Below are PBE values of mean nearest-neighbour distance and density for 16 crystals that contain silicon, obtained with GPAW 26.7.0. Mean atomic masses derive from the chemical formulas, not from the calculations.

```
crystal	mean atomic mass (u)	mean nearest-neighbour distance (Å)	density (g/cm³)
SiGe5N8 (I-4)	36	1.8266	5.2
Si3Sn (Fmm2)	51	2.4346	3.3
Si7Sn (I-42m)	39	2.3980	3.0
SiSnC2 (P3m1)	43	1.9932	5.3
HfTiSi2O8 (Cmmm)	34	1.8577	5.7
SiGe3Sn2N8 (Pm)	43	1.8565	5.2
TiSi (Cmmm)	38	2.6421	4.3
TiSi2GeSn2C2 (P3m1)	55	2.2177	4.8
Si2GeN4 (P2_1/m)	26	1.7629	3.8
Si2Ge4SnPb (Pm)	84	2.5039	5.3
W3Si5Ge (Fmm2)	85	2.6130	10.1
Co4Si3Ge (Pm)	49	2.2990	6.7
Pt2SiGe (Pmma)	123	2.5079	13.0
MoSiH2O6 (R-3)	22	1.5459	4.8
Si5GeC6 (P3m1)	24	1.9050	3.6
SiGe2 (I-4m2)	58	2.4439	4.2
```

The mean nearest-neighbour distance ranges from 1.5459 Å for MoSiH2O6 to 2.6421 Å for TiSi. Crystals with a larger mean nearest-neighbour distance mostly have a higher mean atomic mass as well. Compared with TiSi2GeSn2C2, TiSi has a larger mean nearest-neighbour distance, 2.6421 Å against 2.2177 Å, but a lower mean atomic mass, 38 u against 55 u.

With PBE, volumes usually come out slightly large and densities slightly low compared with measurement.